Calculated lattice parameter a, Drude plasma energy and density of states near the Fermi level of crystals of space group Imm2 that contain carbon

Below we give the lattice parameter a, Drude plasma energy and density of states near the Fermi level for 7 crystals of space group Imm2 that contain carbon, as calculated with PBEsol in GPAW 26.7.0.

| crystal | a (Å) | Drude plasma energy (eV) | DOS within 0.2 eV of the Fermi level (states/eV per atom) |
|---|---|---|---|
| WMoC2 | 2.895 | 3.80 | 0.18 |
| HfTaNbC3 | 3.178 | 6.29 | 0.29 |
| HfTaWC3 | 3.143 | 6.39 | 0.33 |
| HfTaVC3 | 3.120 | 5.03 | 0.39 |
| TaWC2 | 2.948 | 4.47 | 0.57 |
| HfTaMoC3 | 3.147 | 5.62 | 0.38 |
| NbWC2 | 2.946 | 4.59 | 0.57 |

The entries do not reveal a consistent dependence of the density of states near the Fermi level on the lattice parameter a.